For 20 crystals of space group C2/c, minimum direct gap and volume per atom were calculated with PBE in VASP 6.6.1. The table sums up what came out. Unlike the other columns, mean atomic mass follows from the chemical formula alone.

```
crystal    minimum direct gap (eV)  volume per atom (Å³)  mean atomic mass (u)
Mg3In2N4                       0.2                13.840                    40
KFeTe2                         0.4                33.702                    88
TaBiSe4                        0.8                32.777                   118
Cd2As3I                        1.1                28.098                    96
VAg3O4                         1.3                15.303                    55
Li6Hf2Se7                      1.6                21.609                    63
Ag2PbO2                        1.7                18.667                    91
GeSnO3                         1.7                15.420                    48
Cs4SnO4                        2.4                27.544                    79
Nb2O5                          2.7                12.444                    38
CsGaS2                         3.1                33.016                    67
MgH2SeO5                       3.4                11.251                    21
TiSi2O6                        3.4                12.063                    22
Y2C2N4O                        3.6                12.043                    30
Na4B2O5                        3.7                11.812                    18
ScTaO4                         3.9                11.350                    48
CdP2O6                         3.9                13.553                    30
LiTaO3                         4.2                12.399                    47
LaTaO4                         4.2                14.074                    64
MgP2O6                         5.5                11.705                    20
```

Of all the crystals listed, MgP2O6 has the largest minimum direct gap (5.5 eV) and Mg3In2N4 the smallest (0.2 eV). Sorting by minimum direct gap mostly sorts by volume per atom in reverse: crystals with a larger minimum direct gap generally show a smaller volume per atom. Compare CsGaS2 with Mg3In2N4: CsGaS2 has the larger minimum direct gap, 3.1 eV against 0.2 eV, and still its volume per atom is larger, 33.016 Å³ against 13.840 Å³. Crystals that contain oxygen (14 of them) average 3.3 eV in minimum direct gap, compared with 1.2 eV for the remainder.

One thing to remember: with PBE, volumes are usually a bit larger than measured, and densities a bit lower.